This table holds calculated maximum atomic spin moment, outward shift of the neighbours and gap between filled and empty levels for 6 point defects in crystals that contain selenium. The calculations used PBE and were run in GPAW.

| crystal | crystal structure | defect | max. spin moment of an atom (μB) | mean outward shift of neighbours (Å) | gap between filled and empty levels (eV) |
|---|---|---|---|---|---|
| PbSe | rock salt | Se-on-Pb antisite, cell of 32 atoms | 0.00 | -0.043 | 0.00 |
| Bi2Te2Se | – | Bi-on-Te antisite, sheet, cell of 35 atoms | 0.09 | -0.094 | 0.00 |
| GaSe | – | Ga-on-Se antisite, sheet, cell of 36 atoms | 0.12 | 0.158 | 0.00 |
| Ga2SeS | – | Ga-on-Se antisite, sheet, cell of 36 atoms | 0.12 | 0.192 | 0.00 |
| In2CdSe4 | P-42m | Cd vacancy, cell of 27 atoms | 0.21 | -0.519 | 0.43 |
| MnSe | R-3m | Se vacancy, cell of 27 atoms | 4.04 | -0.552 | 0.65 |

In most cases, the crystal with the larger outward shift of the neighbours has the smaller gap between filled and empty levels. The largest outward shift of the neighbours is found for the Ga-on-Se antisite in Ga2SeS, with 0.192 Å. The smallest is found for the Se vacancy in MnSe, with -0.552 Å.